Crystals that contain lithium: formation energy and minimum direct gap

The formation energy and minimum direct gap given here for 12 crystals that contain lithium are computed values. They come from PBE calculations carried out with VASP. The mean atomic mass is given for reference. It is obtained from the formula, not from the calculations.

| crystal | formation energy (eV/atom) | minimum direct gap (eV) | mean atomic mass (u) |
|---|---|---|---|
| Na4LiBr5 (I4/mmm) | −1.629 | 4.1 | 49.84 |
| Na3LiFe4S8 (P1) | −0.702 | 0.5 | 34.74 |
| Li6BiSb (P-6m2) | −0.590 | 1.3 | 46.55 |
| Li2Co3SbO8 (R-3m) | −1.447 | 0.8 | 31.46 |
| LiTaN2 (R-3m) | −0.885 | 1.9 | 53.98 |
| Na2LiSbI6 (P4/m) | −0.885 | 0.2 | 93.61 |
| K2Li2GeSe4 (Fddd) | −0.987 | 1.3 | 53.40 |
| Li2PdS2 (Immm) | −0.887 | 1.2 | 36.88 |
| Li3SnC2 (Imm2) | 0.427 | 0.8 | 27.26 |
| CaLi2GeO4 (I-42m) | −2.254 | 4.1 | 23.82 |
| Li4AgBr5 (R-3m) | −1.362 | 2.9 | 53.52 |
| Li2Nb2CdO7 (I4/mmm) | −2.263 | 2.2 | 35.34 |

- CaLi2GeO4 and Li2Nb2CdO7 have nearly the same formation energy, at −2.254 eV/atom and −2.263 eV/atom. Their minimum direct gaps differ clearly, at 4.1 eV and 2.2 eV.
- Crystals with a higher formation energy tend to have a smaller minimum direct gap. The trend is not strict.
- LiTaN2 and Li2Co3SbO8 run against this trend. LiTaN2 has the higher formation energy (−0.885 eV/atom against −1.447 eV/atom). Yet its minimum direct gap is larger, at 1.9 eV against 0.8 eV.
- Of the crystals listed, 3 contain antimony. These have a mean minimum direct gap of 0.8 eV, compared with 2.1 eV for the remainder.